For this part of the work we calculated the minimum direct gaps of 13 crystals with the wurtzite structure, using mBJ as implemented in VASP 6.6.1, and the results are collected in the table below. We took the crystal structures as relaxed earlier with r2SCAN. The mean atomic mass in the table is not a result of the calculations but follows directly from the formula.

\begin{tabular}{lrr}
\hline
crystal & mean atomic mass (u) & minimum direct gap (eV) \\
\hline
InSb & 118.3 & 0.3 \\
MgSe & 51.6 & 4.0 \\
ZnTe & 96.5 & 2.5 \\
GaN & 41.9 & 3.1 \\
ZnO & 40.7 & 2.6 \\
ZnS & 48.7 & 3.8 \\
InN & 64.4 & 0.8 \\
SiSn & 73.4 & 0.7 \\
AlP & 29.0 & 3.2 \\
CdTe & 120.0 & 1.8 \\
SiGe & 50.4 & 1.2 \\
HgS & 116.3 & 0.7 \\
CdS & 72.2 & 2.7 \\
\hline
\end{tabular}

Of all the entries, MgSe shows the largest minimum direct gap, namely 4.0 eV, and InSb the smallest, namely 0.3 eV. The table suggests that a larger minimum direct gap goes, more often than not, with a lower mean atomic mass.

The comparison between MgSe and ZnO runs the other way. Although the minimum direct gap of MgSe is larger, at 4.0 eV against 2.6 eV, its mean atomic mass is higher, at 51.6 u against 40.7 u. The mean minimum direct gap of the 3 crystals that contain zinc is 3.0 eV. The crystals that remain have a mean minimum direct gap of 1.9 eV.